Calculated minimum direct gaps for crystals that contain oxygen

In the following table, 10 crystals that contain oxygen are compared by their minimum direct gaps. These values come from calculations with r2SCAN in VASP. A separate method, rVV10, was used to relax the crystal structures before these calculations were made. The column with the mean atomic mass follows from the formula alone and is not a calculated result.

\begin{tabular}{lrr}
\hline
crystal & minimum direct gap (eV) & mean atomic mass (u) \\
\hline
In2CdSnO4 (P4mm) & 0.44 & 65.6 \\
PdPtTe4O10 (P-1) & 0.72 & 60.7 \\
PdPtSe4O10 (P-1) & 0.90 & 48.6 \\
CdSnO2 (P4mm) & 1.45 & 65.8 \\
GeSn3O4 (Cm) & 2.01 & 61.6 \\
ZnSnO2 (P4mm) & 2.09 & 54.0 \\
SnO (P4/nmm) & 2.28 & 67.4 \\
PbO (P4/nmm) & 2.42 & 111.6 \\
WMoO6 (Pm) & 2.68 & 47.0 \\
ZnWO4 (P2/c) & 3.18 & 52.2 \\
\hline
\end{tabular}

ZnWO4 has the largest minimum direct gap in the table (3.18 eV), while the smallest minimum direct gap belongs to In2CdSnO4 (0.44 eV). Comparing the mean atomic mass with the minimum direct gap does not show a clear pattern in this table.